The following table gives the effective hole mass, formation energy and band gap of 7 crystals that contain barium, as calculated with revTPSS in VASP 6.6.1. The mean atomic mass given in the table was not a result of the calculations but followed directly from the chemical formula.

```
crystal     structure  hole mass (mₑ)  formation energy (eV/atom)  mean atomic mass (u)  band gap (eV)
BaZr2PbO6        Amm2           0.803                       -2.93                  62.3           3.40
BaHfAl2O6       I-42m           0.943                       -2.99                  46.6           3.38
BaZrAl2O6       I-42m           0.953                       -2.99                  37.9           2.98
BaTi2PbO6        Amm2           0.608                       -2.76                  53.6           1.71
Ba2Ta2O7        Fd-3m           1.083                       -2.87                  68.1           1.21
BaSrZnTeO6      F-43m           1.085                       -2.04                  51.4           1.09
BaAl2SnO6       I-42m           0.983                       -2.44                  40.6           0.75
```

In most cases, a larger effective hole mass was accompanied by a smaller band gap. An exception to this tendency was BaHfAl2O6: its effective hole mass was larger than that of BaTi2PbO6 (0.943 mₑ against 0.608 mₑ), yet its band gap was larger (3.38 eV against 1.71 eV).